# A table of electron affinity and minimum direct gap for sheets that contain sulfur

Take 9 sheets that contain sulfur. Their electron affinity and minimum direct gap were worked out with SCAN in GPAW 26.7.0, and that is what the table shows. Before any of this, the structures had been relaxed with a different method, PBE+D3(BJ).

<table>
<tr><th>crystal</th><th>form</th><th>electron affinity (eV)</th><th>minimum direct gap (eV)</th></tr>
<tr><td>SnS2</td><td>2 layers</td><td>5.3</td><td>1.956</td></tr>
<tr><td>Cu2WS4</td><td>single layer</td><td>4.1</td><td>2.094</td></tr>
<tr><td>HfTiS4</td><td>2 layers</td><td>5.8</td><td>0.598</td></tr>
<tr><td>ZrHfS4</td><td>single layer</td><td>5.3</td><td>1.464</td></tr>
<tr><td>PtS2</td><td>3 layers</td><td>4.8</td><td>1.337</td></tr>
<tr><td>SiS2</td><td>single layer</td><td>3.1</td><td>3.869</td></tr>
<tr><td>MoS2</td><td>single layer</td><td>4.3</td><td>1.863</td></tr>
<tr><td>ZrS2</td><td>turned 180°, S over S</td><td>5.4</td><td>1.977</td></tr>
<tr><td>WS2</td><td>turned 180°, S over S</td><td>3.9</td><td>1.979</td></tr>
</table>

If you sort by electron affinity, the minimum direct gaps tend to drop as you go, so a larger electron affinity mostly goes with a smaller minimum direct gap. Compare ZrS2 with PtS2. The electron affinity is larger for ZrS2 (5.4 eV against 4.8 eV), but the minimum direct gap of ZrS2 is larger (1.977 eV against 1.337 eV).